Using GPAW 26.7.0 with WC, we calculated the densities of states near the Fermi level of 10 crystals of three elements. Here are the numbers. The geometries come from an earlier relaxation with LDA. We list the mean atomic mass for reference. It is taken from the formula rather than computed.

| crystal | structure | DOS within 0.2 eV of the Fermi level (states/eV per atom) | mean atomic mass (u) |
|---|---|---|---|
| ZrTiN2 | P-6m2 | 0.3 | 41.8 |
| AlCu6Ir | R-3m | 0.5 | 75.1 |
| Li2CuO2 | C2/c | 0.6 | 21.9 |
| Hf2W2N5 | C2/m | 0.2 | 88.3 |
| AlCu6Pt | R-3m | 0.3 | 75.4 |
| TiMo3C4 | P3m1 | 0.5 | 48.0 |
| HfTi2Fe | P4/mmm | 1.0 | 82.5 |
| InPd2As | Pmn2_1 | 0.3 | 100.6 |
| TaAl2Ni | I-4m2 | 0.8 | 73.4 |
| NiSnSb2 | R3m | 0.6 | 105.2 |

For the density of states near the Fermi level, the range runs from 0.2 states/eV per atom for Hf2W2N5 up to 1.0 states/eV per atom for HfTi2Fe. In this table there is no clear relation between the mean atomic mass and the density of states near the Fermi level.